## Crystals of the Cu3Au type: lattice parameter a and bulk modulus

Below, 11 crystals of the Cu3Au type are listed together with their lattice parameter a and bulk modulus. All values were computed in VASP with LDA.

```
crystal   a (Å)  bulk modulus (GPa)
Ni3Si    3.4335                 257
Al3Cu    3.8624                 105
GaPt3    3.8713                 266
HfIr3    3.9057                 326
AgPt3    3.9184                 260
InPt3    3.9729                 245
HfAl3    4.0244                 116
Pt3Pb    4.0478                 222
Ag3Bi    4.2365                 104
LaSc3    4.6382                  49
LaSn3    4.6985                  69
```

- No crystal in the table exceeds the bulk modulus of HfIr3 (326 GPa), and none falls below that of LaSc3 (49 GPa).
- Lattice parameter a and bulk modulus are negatively correlated in this set: crystals whose lattice parameter a is larger mostly have a lower bulk modulus.
- This does not apply to every pair. HfIr3 has a larger lattice parameter a than Ni3Si (3.9057 Å and 3.4335 Å) and nevertheless a higher bulk modulus (326 GPa and 257 GPa).
- Likewise, AgPt3 combines a larger lattice parameter a than Al3Cu (3.9184 Å versus 3.8624 Å) with a higher bulk modulus (260 GPa versus 105 GPa).